Below are 12 crystals of space group Pc. Their mean nearest-neighbour distance and transverse speed of sound were calculated using MACE-MPA-0 as implemented in MACE. Note on the columns: the mean atomic mass is taken from the formula, not calculated.

```
crystal      mean nearest-neighbour distance (Å)  mean atomic mass (u)  transverse speed of sound (km/s)
Na2BeSiO4                                  1.821                 18.38                             4.422
BeAg2SiO4                                  1.839                 39.60                             2.618
NaLiAl2O4                                  1.870                 18.49                             4.255
TiVO4                                      1.898                 27.13                             4.176
HfVO4                                      1.942                 48.90                             2.993
Sc3InO6                                    2.094                 34.57                             4.011
Si6GeSn4C                                  2.273                 60.67                             2.236
HfVS4                                      2.437                 59.61                             2.217
Cd2GeSnAsP3                                2.465                 73.00                             1.964
HfTiS4                                     2.478                 59.10                             2.623
TaNbP2                                     2.506                 83.95                             3.684
HfVSe4                                     2.586                 90.89                             1.770
```

On the whole, the transverse speed of sound is lower where the mean atomic mass is higher. The tendency does not hold for TaNbP2 against BeAg2SiO4: the mean atomic mass is higher for TaNbP2 (83.95 u against 39.60 u), whereas its transverse speed of sound is higher (3.684 km/s against 2.618 km/s). Down the group the transverse speed of sound drops steadily: HfVO4 2.993 km/s, HfVS4 2.217 km/s, HfVSe4 1.770 km/s.